# Selenium-doped crystals: distance to the site's neighbours and density of states near the Fermi level

This table holds calculated distance to the site's neighbours and density of states near the Fermi level for 10 selenium-doped crystals. The method was PBE, and the program was the unnamed code.

```
crystal     crystal structure                             defect  mean distance to neighbours (Å)  DOS within 0.4 eV of the Fermi level (states/eV per atom)
Sn4As3P                 Pm-3m         Se-doped, cell of 32 atoms                           3.0042                                                        0.4
La6In2CO               P4/mmm         Se-doped, cell of 40 atoms                           2.8578                                                        0.7
GaInP2                   C2/m         Se-doped, cell of 36 atoms                           2.7878                                                        0.4
Al5GaAs2P4                 Cm         Se-doped, cell of 36 atoms                           2.7151                                                        0.2
Hf2Te3S3                    –  Se-doped, sheet, cell of 32 atoms                           2.7095                                                        0.2
CrSb2                    Pnnm         Se-doped, cell of 24 atoms                           2.6102                                                        0.4
Hf3O                     R-3c         Se-doped, cell of 32 atoms                           2.5134                                                        0.5
CuAsS                    Pnma         Se-doped, cell of 24 atoms                           2.4287                                                        0.1
VRuN                    I-4m2         Se-doped, cell of 30 atoms                           2.3959                                                        0.8
Fe2TeO6              P4_2/mnm         Se-doped, cell of 36 atoms                           1.9458                                                        0.5
```

No clear link between distance to the site's neighbours and density of states near the Fermi level appears here. Mean density of states near the Fermi level: 0.2 states/eV per atom for the 3 crystals that contain arsenic, 0.5 states/eV per atom for the others.